## Results for point defects in crystals that contain manganese: gap between filled and empty levels and maximum atomic spin moment

For each of 16 point defects in crystals that contain manganese, the gap between filled and empty levels and maximum atomic spin moment were calculated with r2SCAN using VASP 6.6.1 and are given in the table below. The geometries used here come from an earlier relaxation with PBEsol.

| crystal | crystal structure | defect | gap between filled and empty levels (eV) | max. spin moment of an atom (μB) |
|---|---|---|---|---|
| Mn3NiF8 | P2/m | Ni-on-Mn antisite (site 2 of 2), cell of 24 atoms | 1.81 | 4.6 |
| Ba2TiMnO6 | Fm-3m | Pb-doped, cell of 40 atoms | 1.43 | 2.7 |
| MnS | R-3m | S vacancy, cell of 27 atoms | 1.14 | 4.3 |
| MnCuO2 | P-1 | Li-doped, cell of 32 atoms | 0.85 | 3.7 |
| MnCO3 | R-3c | Ga-doped, cell of 40 atoms | 0.53 | 4.6 |
| Na2Mn3O7 | P-1 | N-doped, cell of 24 atoms | 0.48 | 2.8 |
| Cs2Mn3S4 | Ibam | 16.7% Fe | 0.27 | 4.4 |
| MgMnO3 | R-3 | Mn interstitial, cell of 41 atoms | 0.25 | 3.4 |
| Li2MgMn3O8 | R-3m | O vacancy (next to 1 Li and 3 Mn), cell of 27 atoms | 0.11 | 2.9 |
| Cs2MnCl4 | I4/mmm | Mn interstitial, cell of 29 atoms | 0.07 | 4.5 |
| NaMnO2 | P-1 | Mn vacancy, cell of 31 atoms | 0.07 | 3.6 |
| K2MnS2 | Ibam | 12.5% Ba | 0.02 | 4.2 |
| MnCrO4 | P2_1/m | 12.5% N | 0.00 | 2.9 |
| MnMoO4 | P2/c | Ga-doped, cell of 24 atoms | 0.00 | 4.3 |
| LiMnRhO4 | Imma | Mn-on-Rh antisite, cell of 28 atoms | 0.00 | 2.8 |
| TiMnO3 | R3c | V-doped, cell of 40 atoms | 0.00 | 4.4 |

In this table, the gap between filled and empty levels and the maximum atomic spin moment show no clear relation.